Mean nearest-neighbour distance and density for crystals that contain tellurium

8 crystals that contain tellurium, mean nearest-neighbour distance and density. All values calculated with PBEsol in the unnamed code.

```
crystal             mean nearest-neighbour distance (Å)  density (g/cm³)
Al2Ga2GeSb2Te (C2)                                2.532             4.78
Cd4TeS3 (P-43m)                                   2.572             5.20
Ag2P2Te3S3 (Cm)                                   2.300             5.33
Cu2GeTe3 (Imm2)                                   2.544             6.16
Ge5SnTe6 (Pm)                                     2.839             6.36
Zr2Pb3Te7 (I4/mmm)                                2.913             7.17
LiTaNbAgTe6 (Cm)                                  2.778             7.78
GePb4Te5 (R-3m)                                   3.148             8.04
```

As a tendency, density is higher in crystals whose mean nearest-neighbour distance is larger. Compare Al2Ga2GeSb2Te and Ag2P2Te3S3: mean nearest-neighbour distance 2.532 Å against 2.300 Å, density 4.78 g/cm³ against 5.33 g/cm³. Here the larger mean nearest-neighbour distance comes with a density that is lower. Of the crystals listed, GePb4Te5 has the largest mean nearest-neighbour distance and Ag2P2Te3S3 the smallest.